### Densities of states near the Fermi level across crystals that contain gallium

Take 7 crystals that contain gallium. Their densities of states near the Fermi level, as listed below, were obtained from LDA calculations in GPAW 26.7.0. The atoms were not relaxed in these runs. That step had been done before, with r2SCAN. The mean atomic mass is the exception among the columns. It follows from the formula alone.

```
crystal            DOS within 0.2 eV of the Fermi level (states/eV per atom)  mean atomic mass (u)
Ga4NiIr3 (Im-3m)                                                       0.572                114.28
ScGaPt2 (Heusler)                                                      0.448                126.21
GaIn3Se4 (Cmmm)                                                        0.379                 91.26
Be2AlGaIr4 (R-3m)                                                      0.279                110.45
GaCu6Sb (Pmm2)                                                         0.269                 71.59
Ga4FeIr3 (Im-3m)                                                       0.237                113.92
AlGa3SbN3 (Pmm2)                                                       0.189                 49.99
```

Now compare the mean atomic mass with the density of states near the Fermi level. Crystals whose mean atomic mass is higher mostly have a higher density of states near the Fermi level too. This is a tendency, not a strict rule. Not every pair follows this. For Ga4FeIr3, the mean atomic mass is 113.92 u, above the 91.26 u of GaIn3Se4. But the density of states near the Fermi level of Ga4FeIr3 is 0.237 states/eV per atom, which is lower than the 0.379 states/eV per atom of GaIn3Se4. In the table, Ga4NiIr3 has the highest density of states near the Fermi level. That value is 0.572 states/eV per atom. At the other end sits AlGa3SbN3, with 0.189 states/eV per atom. The mean atomic mass of Ga4NiIr3 is 114.28 u. That of Ga4FeIr3 is 113.92 u, nearly the same. But their density of states near the Fermi level values, 0.572 states/eV per atom and 0.237 states/eV per atom, are clearly apart.